The effective electron mass and band gap given here for 6 crystals that contain indium are calculated values (PBE, FLEUR MaX-R8.1). Unlike the other columns, the mean atomic mass was derived from the formula.

| crystal | structure | electron mass (mₑ) | mean atomic mass (u) | band gap (eV) |
|---|---|---|---|---|
| Y2AlInO6 | R3 | 0.423 | 42 | 3.5 |
| Sc8AlInN10 | R-3m | 0.324 | 32 | 0.3 |
| InAgPCl | P3m1 | 0.106 | 72 | 0.8 |
| YSc6InN8 | Cmmm | 0.272 | 37 | 0.5 |
| Sc5In3N8 | Pmm2 | 0.342 | 43 | 1.0 |
| YScInN3 | P3m1 | 0.480 | 48 | 1.2 |

With 3.5 eV, the band gap of Y2AlInO6 is the largest in the set. With 0.3 eV, that of Sc8AlInN10 is the smallest. For most pairs of crystals in the table, the one with the larger effective electron mass also has the larger band gap. Although the effective electron mass of Sc8AlInN10 (0.324 mₑ) is larger than that of InAgPCl (0.106 mₑ), the band gap of Sc8AlInN10 (0.3 eV) is smaller than that of InAgPCl (0.8 eV). Averaged over the 3 crystals that contain yttrium, the band gap is 1.7 eV, while the other crystals give a mean of 0.7 eV.